# Computed band gaps of crystals of space group Pm

The table below lists the band gaps of 8 crystals of space group Pm, calculated with HSE06@PBE in GPAW. Note the two steps: the structures were relaxed with PBEsol, and the properties were calculated afterwards with a different method. You do not need a calculation for the mean atomic mass: it is determined by the formula alone.

```
crystal       mean atomic mass (u)  band gap (eV)
NaTlH2O2                      43.6          2.815
Al7InN8                       26.0          4.058
ZrSi2GeSn2N8                  40.7          2.578
Si5GeN8                       23.2          5.599
GaIn3O6                       51.0          2.412
YAlIn2N4                      50.2          1.831
ZnSnSe2                       85.5          0.590
AlGaIn2SeS3                   62.7          1.902
```

With 5.599 eV, the band gap of Si5GeN8 is the largest in this table. The band gap of ZnSnSe2, 0.590 eV, is the smallest. Crystals with a higher mean atomic mass tend to have a smaller band gap. One exception is NaTlH2O2, whose mean atomic mass of 43.6 u is higher than the 40.7 u of ZrSi2GeSn2N8, whilst its band gap, 2.815 eV, is larger than 2.578 eV.